## Effective electron mass and band gap of single layers

Here we report the effective electron mass and band gap for 13 single layers, all calculated with PBEsol+D3(BJ) using GPAW 26.7.0. All structures use geometries that r2SCAN+D3(BJ) relaxed beforehand.

```
crystal       electron mass (mₑ)  band gap (eV)
CdCl2                      1.341          4.054
MgZnI4                     0.668          2.310
GeAsSe                     0.538          1.959
BiBr3                      0.504          2.905
CdI2                       0.466          2.410
SnS2                       0.368          1.560
GaSb3Te2SeS3               0.304          0.583
PbI2                       0.272          2.542
SiSeS                      0.256          0.741
GaInS2                     0.210          1.908
BiTeI                      0.193          1.558
InSe                       0.173          1.546
Bi2Se3                     0.108          0.863
```

In most cases, a crystal whose effective electron mass is larger also has a larger band gap. GaSb3Te2SeS3 breaks the pattern relative to BiTeI. Its effective electron mass is larger (0.304 mₑ against 0.193 mₑ), while its band gap is smaller (0.583 eV against 1.558 eV).